**Table of electron affinity, minimum direct gap and surface energy for films that contain iodine**

Using VASP with PBEsol, the electron affinity, minimum direct gap and surface energy were computed for 15 films that contain iodine. The table below summarises the results.

```
crystal          crystal structure    film  electron affinity (eV)  minimum direct gap (eV)  surface energy (J/m²)
Cs2IF(100)                  P4/mbm   8.7 Å                    0.72                      2.7                  0.118
BaIF(100)                   P4/nmm  13.8 Å                    1.42                      3.8                  0.364
Rb2IBr(110)                 P4/mmm  14.2 Å                    1.74                      4.0                  0.083
KNaI2(11-20)                  R-3m   9.4 Å                    2.11                      3.4                  0.188
LiI(110)                 rock salt   6.3 Å                    2.24                      3.3                  0.271
CaI2(001)                     Pnnm  11.4 Å                    2.51                      3.4                  0.292
LuCuIN(11-20)                 P3m1   3.7 Å                    2.54                      1.8                  0.648
InI(010)                      Cmcm  18.7 Å                    3.40                      1.3                  0.138
Hg2AsI(11-20)                  R3m   4.5 Å                    3.66                      2.1                  0.081
CsI3(010)                     Pnma  17.0 Å                    3.82                      1.9                  0.063
Ag2IBr(11-20)                  R3m   6.7 Å                    3.84                      1.9                  0.073
CaHgI2F2(11-20)               R-3m   5.9 Å                    3.97                      2.3                  0.155
BiSI(010)                     Pnma   4.2 Å                    4.15                      2.3                  0.218
Cs2SnI6(111)                 Fm-3m   6.7 Å                    5.13                      0.6                  0.059
PtI2(001)                   P2_1/c  10.2 Å                    5.19                      0.6                  0.471
```

Crystals with a larger minimum direct gap tended to have a smaller electron affinity. This tendency did not hold for BiSI(010) and InI(010). Although BiSI(010) had the larger minimum direct gap (2.3 eV against 1.3 eV), its electron affinity of 4.15 eV was larger than the 3.40 eV of InI(010).